The unnamed code was used with PBE for all entries. The table holds bulk modulus, minimum optical phonon frequency and mean nearest-neighbour distance. It covers 9 crystals of space group Imm2.

| crystal | bulk modulus (GPa) | min. optical phonon at Γ (cm⁻¹) | mean nearest-neighbour distance (Å) |
|---|---|---|---|
| In5AsN4 | 98.25 | 56 | 2.24 |
| Ga5AsP4 | 73.36 | 73 | 2.39 |
| Al5AsP4 | 79.41 | 90 | 2.39 |
| Zn5TeSe3S | 55.44 | 46 | 2.48 |
| ZnCd4S5 | 55.79 | 43 | 2.48 |
| In5AsP4 | 57.09 | 49 | 2.59 |
| ZnCd4Se5 | 46.55 | 35 | 2.60 |
| GaIn4As5 | 50.28 | 45 | 2.60 |
| ZnCd4Te5 | 36.39 | 30 | 2.79 |

The top value of the minimum optical phonon frequency belongs to Al5AsP4: 90 cm⁻¹. The bottom value belongs to ZnCd4Te5: 30 cm⁻¹. The bulk modulus and the minimum optical phonon frequency tend to rise together. A higher bulk modulus usually comes with a higher minimum optical phonon frequency. Some crystals may not follow.

In5AsN4 and Ga5AsP4 break this trend. In5AsN4 has the higher bulk modulus of the two, 98.25 GPa against 73.36 GPa. Yet its minimum optical phonon frequency is lower: 56 cm⁻¹ against 73 cm⁻¹. Consider ZnCd4S5 43 cm⁻¹, ZnCd4Se5 35 cm⁻¹, ZnCd4Te5 30 cm⁻¹. One element is replaced by the next in its group. The minimum optical phonon frequency goes down each time. Group the crystals by whether they contain phosphorus. The 3 that do average 71 cm⁻¹ in minimum optical phonon frequency. The others average 42 cm⁻¹.